Calculated entropy at 298 K, transverse speed of sound, linear thermal expansion coefficient at 300 K and bulk modulus of crystals of three elements

Below are 13 crystals of three elements with their entropy at 298 K, transverse speed of sound, linear thermal expansion coefficient at 300 K and bulk modulus. The values come from calculations with PBEsol, run in VASP.

```
crystal               entropy at 298 K (J/(K·mol of atoms))  transverse speed of sound (km/s)  linear thermal expansion at 300 K (×10⁻⁶/K)  bulk modulus (GPa)
YSc3B8 (P6/mmm)                                        12.2                              6.73                                          5.8              191.61
LiCoO2 (R-3m)                                          13.2                              4.23                                         11.3              160.68
SnSiO4 (I4_1/amd)                                      15.7                              4.07                                          4.1              206.51
Al2NiOs (P4/mmm)                                       25.4                              3.49                                          8.4              213.69
Al2RuOs (P4/mmm)                                       26.6                              3.35                                          7.6              237.97
CaFe2As2 (I4/mmm)                                      28.4                              3.25                                         12.5              103.98
ZrHfB2 (P4/mmm)                                        21.6                              3.18                                          5.8              176.71
Al4Ni3Pt (Im-3m)                                       28.9                              2.92                                         12.4              179.09
NaLiS (half-Heusler)                                   27.6                              2.79                                         28.0               34.56
LuPd2Si2 (I4/mmm)                                      32.3                              2.40                                         10.9              148.18
SrAuO2 (P4/mmm)                                        33.2                              2.36                                         19.8              112.05
In4As3P (P-43m)                                        37.4                              2.25                                          5.0               58.32
LiAlAu2 (Heusler)                                      36.3                              1.80                                         17.6              114.56
```

Most pairs of crystals follow one pattern. The one with the higher transverse speed of sound also has the higher bulk modulus. NaLiS and LiAlAu2 go against this. The transverse speed of sound of NaLiS is higher, 2.79 km/s against 1.80 km/s. Yet its bulk modulus is lower, 34.56 GPa against 114.56 GPa. The bulk modulus is highest for Al2RuOs (237.97 GPa) and lowest for NaLiS (34.56 GPa). Averaged over the 3 crystals that contain lithium, the bulk modulus is 103.27 GPa. For the others it is 162.81 GPa.